## Calculated effective electron mass and band gap of crystals that contain bismuth

In this round I calculated effective electron mass and band gap for 6 crystals that contain bismuth using the unnamed plane-wave code with HSE06, and I list the values here. Before these calculations, the structures had been relaxed with r2SCAN. The column of mean atomic mass is derived from the formula of each crystal rather than calculated.

```
crystal                mean atomic mass (u)  electron mass (mₑ)  band gap (eV)
MoBiF6 (R-3)                             52               0.793            3.5
Sr2Ca2BiSbO (I4mm)                       86               0.215            1.4
BaBiAsO6 (P312)                          57               0.497            3.2
LaNiBi (half-Heusler)                   136               0.432            0.6
CaBiAsO6 (P312)                          47               0.457            3.3
In3BiS6 (P2_1/m)                         75               0.470            2.4
```

Of the crystals in the table, MoBiF6 has the largest band gap (3.5 eV) and LaNiBi the smallest band gap (0.6 eV). Broadly, a crystal with a larger band gap has a lower mean atomic mass in these results. The trend fails for MoBiF6 and CaBiAsO6. MoBiF6 leads in band gap, 3.5 eV to 3.3 eV, and yet its mean atomic mass of 52 u is higher than the 47 u of CaBiAsO6.